# Maximum shift of a host atom and defect formation energy of point defects in crystals that contain indium

This table covers 14 point defects in crystals that contain indium. Its columns give the maximum shift of a host atom and defect formation energy. The numbers come from PBE calculations run in VASP.

```
crystal	crystal structure	defect	max. shift of a host atom (Å)	defect formation energy (eV)
ScZnInO4	Imma	Zn-on-Sc antisite, cell of 28 atoms	0.0	6.86
ZnIn6GeN8	P3m1	N vacancy (site 2 of 4), cell of 31 atoms	0.1	1.73
InPt5P	P4/mmm	P vacancy, cell of 27 atoms	0.1	3.19
In3SbAsP	Pm	As-on-In antisite (site 1 of 6), cell of 24 atoms	0.1	1.15
AlInSbAs	R3m	Al-on-In antisite, cell of 28 atoms	0.1	-0.23
Al3Ga2InP6	P31m	In-on-Al antisite, cell of 36 atoms	0.2	0.87
In	fcc	O interstitial, cell of 28 atoms	0.2	-1.80
Al3InN4	P-43m	Al-on-In antisite, cell of 32 atoms	0.2	-3.27
Al2In2Sb3As	Pmm2	As-on-Al antisite (next to 2 As and 2 Sb), cell of 32 atoms	0.2	1.29
AlInO3	R32	Al-on-In antisite, cell of 40 atoms	0.3	-3.40
In2CdO4	spinel	In vacancy, cell of 27 atoms	0.3	8.27
In5SbP4	R3m	In interstitial, cell of 31 atoms	0.3	2.16
MgIn3Pt2	R3m	B interstitial, cell of 25 atoms	0.6	2.27
In2CdS4	spinel	In vacancy, cell of 27 atoms	0.9	5.22
```

Sorting the crystals by defect formation energy does not sort them by maximum shift of a host atom. No clear link between the two appears here. The defect energies are for atoms exchanged with the pure elements. All of the defects are neutral.